**Longitudinal speed of sound, elastic constant C12 and shear modulus of crystals that contain oxygen**

For 7 crystals that contain oxygen, we collect here the longitudinal speed of sound, elastic constant C12 and shear modulus as obtained from PET-OMat-S calculations carried out in UPET. The mean atomic mass simply reflects the formula of each crystal and is not a calculated result.

| crystal | longitudinal speed of sound (km/s) | mean atomic mass (u) | C12 (GPa) | shear modulus (GPa) |
|---|---|---|---|---|
| Li3VO4 (I-42m) | 6.728 | 16.97 | 43.7 | 38.7 |
| GaBO3 (R-3c) | 7.997 | 25.71 | 141.4 | 96.3 |
| KScTi2O6 (P4/mmm) | 8.149 | 27.58 | 125.8 | 66.7 |
| KMnO2 (I-42d) | 4.749 | 31.51 | 26.1 | 20.8 |
| LiNbMoO6 (R3) | 4.704 | 32.42 | 18.2 | 27.1 |
| La2AlGaO6 (P4/mmm) | 6.974 | 47.05 | 119.3 | 109.8 |
| MgCd3Co2O6 (P31m) | 5.034 | 47.95 | 84.3 | 26.6 |

In most cases, a crystal with a higher elastic constant C12 than another also has a higher longitudinal speed of sound. Not every pair follows this pattern. Although GaBO3 has a higher elastic constant C12 than KScTi2O6, 141.4 GPa versus 125.8 GPa, its longitudinal speed of sound of 7.997 km/s is lower than that of KScTi2O6, which is 8.149 km/s. The longitudinal speed of sound ranges from 4.704 km/s for LiNbMoO6 to 8.149 km/s for KScTi2O6. It should be kept in mind that such calculations say nothing about whether every one of these crystals can be synthesised. Some are known only on paper.